This table holds the band gap and formation energy that I calculated for 7 crystals that contain oxygen. The calculations were done with PBEsol in SIESTA.

| crystal | band gap (eV) | formation energy (eV/atom) |
|---|---|---|
| RbBa4Sb3O (I4/mcm) | 0.910 | -1.454 |
| TiRu3O8 (Immm) | 0.000 | -1.632 |
| VInPb2O6 (P4/mmm) | 0.000 | -1.641 |
| TiCoNiSnO6 (R3) | 0.000 | -1.697 |
| Lu2GaInO6 (P-6m2) | 1.950 | -2.726 |
| MgZrAl2O6 (P4/mmm) | 1.908 | -2.850 |
| ScTaO4 (P2/c) | 4.065 | -3.383 |

As a rule, the band gap is smaller where the formation energy is higher, though not in every case. RbBa4Sb3O and VInPb2O6 are an exception. RbBa4Sb3O has the higher formation energy (-1.454 eV/atom against -1.641 eV/atom). Yet its band gap is larger, at 0.910 eV against 0.000 eV. Measured band gaps are usually larger than those calculated with PBEsol.